### Computed maximum shift of a host atom, defect formation energy and outward shift of the neighbours of point defects in crystals that contain magnesium

For 15 point defects in crystals that contain magnesium we calculated the maximum shift of a host atom, defect formation energy and outward shift of the neighbours with MACE-MPA-0 in MACE, and the table collects the results.

```
crystal,crystal structure,defect,max. shift of a host atom (Å),defect formation energy (eV),mean outward shift of neighbours (Å)
Mg2SiO4,spinel,"Mg vacancy, cell of 27 atoms",0.13,7.33,0.09
Mg4SnPbO8,F-43m,"O vacancy (next to 3 Mg and 1 Pb), cell of 27 atoms",0.24,2.16,0.08
Mg2SiGeN4,Pc,"Ge-on-Mg antisite (site 2 of 2), cell of 32 atoms",0.20,3.49,0.02
MgZn2CdS4,P3m1,"Zn vacancy (site 1 of 2), cell of 31 atoms",0.10,3.50,0.02
Mg14SnSb,Amm2,"Sb-on-Mg antisite (site 4 of 7), cell of 32 atoms",0.05,-0.52,0.02
Mg2FeH6,Fm-3m,"Mg vacancy, cell of 35 atoms",0.08,3.09,0.00
Mg2Zr3O8,P6_3mc,"Zr-on-Mg antisite (4-fold site), cell of 26 atoms",0.38,-0.25,-0.02
MgPd,CsCl type,"Pd vacancy, cell of 31 atoms",0.04,0.10,-0.04
MgZnAg6,P4/mmm,"Ag vacancy (next to 8 Ag and 4 Zn), cell of 31 atoms",0.08,0.64,-0.05
MgZn2O3,Cm,"O vacancy (site 2 of 6), cell of 23 atoms",0.79,4.55,-0.06
MgZnSi2N4,P2_1,"N vacancy (site 4 of 4), cell of 31 atoms",0.08,4.66,-0.07
Li2MgPb,Heusler,"Pb vacancy, cell of 31 atoms",0.10,1.62,-0.07
MgAl2,cubic Laves,"Al vacancy, cell of 47 atoms",0.08,0.40,-0.08
Mg2ZnCdTe4,P3m1,"Te vacancy (next to 4 Mg), cell of 31 atoms",0.69,3.92,-0.45
Mg2P2O7,C2/m,"O vacancy (site 2 of 3), cell of 32 atoms",0.46,4.14,-0.46
```

In this table there is no clear connection between the maximum shift of a host atom and the outward shift of the neighbours. The outward shift of the neighbours spans from −0.46 Å for the O vacancy in Mg2P2O7 up to 0.09 Å for the Mg vacancy in Mg2SiO4.

All defects here are neutral. Their energies assume that atoms are exchanged with the pure elements.